Lattice parameter b, volume per atom, minimum direct gap and density for a set of crystals of space group C2/m that contain tellurium

The table below lists the lattice parameter b, volume per atom, minimum direct gap and density of 6 crystals of space group C2/m that contain tellurium. All values were calculated with r2SCAN+rVV10 in the unnamed plane-wave code.

| crystal | b (Å) | volume per atom (Å³) | minimum direct gap (eV) | density (g/cm³) |
|---|---|---|---|---|
| WMoTe4 | 3.5418 | 25.70 | 1.10 | 8.51 |
| Sb2As4Te8S | 4.0731 | 28.94 | 0.43 | 6.11 |
| As2Te3 | 4.0244 | 29.19 | 0.64 | 6.06 |
| Bi4Sb2Te8S | 4.3091 | 33.27 | 0.42 | 7.09 |
| GeSnBi4Te8 | 4.3741 | 33.35 | 0.76 | 7.28 |
| SnBiSbTe4 | 4.3722 | 33.36 | 0.54 | 6.83 |

As a rough rule in this set, the larger the volume per atom, the larger the lattice parameter b, with some pairs breaking the pattern. The trend does not hold for As2Te3 compared with Sb2As4Te8S. Although As2Te3 has the larger volume per atom, 29.19 Å³ against 28.94 Å³, its lattice parameter b of 4.0244 Å is smaller than the 4.0731 Å of Sb2As4Te8S. Of all entries, GeSnBi4Te8 has the largest lattice parameter b (4.3741 Å) and WMoTe4 has the smallest lattice parameter b (3.5418 Å).